Listed: formation energy, volume per atom and maximum atomic spin moment of 10 crystals of space group Cmcm, computed with PBE+U in VASP.

| crystal | formation energy (eV/atom) | volume per atom (Å³) | max. spin moment of an atom (μB) |
|---|---|---|---|
| Ni2BiPO6 | -1.93 | 12.4 | 1.80 |
| Zr2CoO5 | -3.22 | 13.8 | 2.73 |
| EuIr3Pb6 | 0.02 | 26.1 | 6.77 |
| Gd2Ru4Ge5 | -0.40 | 19.4 | 6.92 |
| MnInF5 | -2.84 | 15.9 | 4.68 |
| CdFeNiO4 | -1.21 | 12.9 | 4.14 |
| RbK2Mn2O4 | -1.72 | 19.2 | 3.70 |
| Rb2MnOF4 | -2.60 | 18.8 | 2.82 |
| KNa2Mn2O4 | -1.70 | 15.9 | 3.73 |
| EuIn2IrSn2 | -0.42 | 24.7 | 6.74 |

A tendency is seen: as the formation energy rises, the maximum atomic spin moment mostly rises with it. The trend is not followed by RbK2Mn2O4 and MnInF5. The formation energy of RbK2Mn2O4 is higher (-1.72 eV/atom, against -2.84 eV/atom for MnInF5), while the maximum atomic spin moment of RbK2Mn2O4, at 3.70 μB, is smaller than the 4.68 μB of MnInF5.

Gd2Ru4Ge5 has the largest maximum atomic spin moment in the table, at 6.92 μB. Ni2BiPO6 has the smallest, at 1.80 μB. The mean maximum atomic spin moment is 3.15 μB for the 6 crystals that contain oxygen and 6.28 μB for all others.